Mean nearest-neighbour distance and minimum direct gap for a set of crystals of space group Pmm2 that contain oxygen

The table lists 7 crystals of space group Pmm2 that contain oxygen. For each one it gives the mean nearest-neighbour distance and minimum direct gap. All values were calculated with PBEsol in VASP 6.6.1.

| crystal | mean nearest-neighbour distance (Å) | minimum direct gap (eV) |
|---|---|---|
| BaZr2SnO6 | 2.16 | 3.0 |
| SrCaZr2O6 | 2.12 | 3.6 |
| SrCaHf2O6 | 2.11 | 3.9 |
| Sr2LaTaO6 | 2.10 | 2.6 |
| SrCaTi2O6 | 2.02 | 2.2 |
| AuSn2PO6 | 1.96 | 0.5 |
| TaNbO5 | 1.89 | 2.6 |

In most cases, the crystal with the larger mean nearest-neighbour distance also has the larger minimum direct gap. Not every crystal fits. BaZr2SnO6 has a larger mean nearest-neighbour distance than SrCaHf2O6, 2.16 Å against 2.11 Å. Yet its minimum direct gap is smaller, 3.0 eV against 3.9 eV. Look at SrCaTi2O6 2.2 eV, SrCaZr2O6 3.6 eV, SrCaHf2O6 3.9 eV. Only one element changes, down a single group, and the minimum direct gap goes up every time. Whether all of these crystals can be made is a separate question. These calculations do not answer it. Some of the crystals are known only on paper.